Mean nearest-neighbour distance and surface energy in a set of films with (010) faces

The 10 films with (010) faces in the table below are compared by their mean nearest-neighbour distance and surface energy, which were computed with SevenNet at the SevenNet-0+D3(BJ) level.

| crystal | crystal structure | film | mean nearest-neighbour distance (Å) | surface energy (J/m²) |
|---|---|---|---|---|
| CsPbBr3(010) | Pnma | 9.1 Å | 3.0080 | 0.25 |
| GaIn4Sb3As2(010) | Cm | 4.4 Å | 2.6462 | 0.47 |
| Ga2InAs3(010) | Imm2 | 6.1 Å | 2.4747 | 0.73 |
| CaF2(010) | Pnma | 5.5 Å | 2.2100 | 0.81 |
| Al2InAs2P(010) | Cm | 6.1 Å | 2.4038 | 0.84 |
| Sr3Ca2O5(010) | C2/m | 3.5 Å | 2.2367 | 1.13 |
| AlGaO3(010) | Cc | 8.4 Å | 1.7348 | 1.15 |
| HfSnO4(010) | Cmmm | 10.2 Å | 2.0284 | 1.49 |
| Sc2GaN3(010) | Immm | 8.9 Å | 2.1562 | 1.49 |
| TaAlO4(010) | Pbcn | 16.9 Å | 1.8598 | 1.54 |

The surface energy ranges from 0.25 J/m² for CsPbBr3(010), which has the lowest surface energy, up to 1.54 J/m² for TaAlO4(010), which has the highest surface energy. The mean nearest-neighbour distance and the surface energy appear to be inversely linked, since a larger mean nearest-neighbour distance generally comes with a lower surface energy in this set. One exception can be seen when comparing HfSnO4(010) with AlGaO3(010). Although HfSnO4(010) has the larger mean nearest-neighbour distance (2.0284 Å against 1.7348 Å), its surface energy of 1.49 J/m² is higher than that of AlGaO3(010), which is 1.15 J/m². If the table is split into the 4 crystals that contain oxygen and the others, the mean surface energy is 1.33 J/m² for the first group and 0.77 J/m² for the second.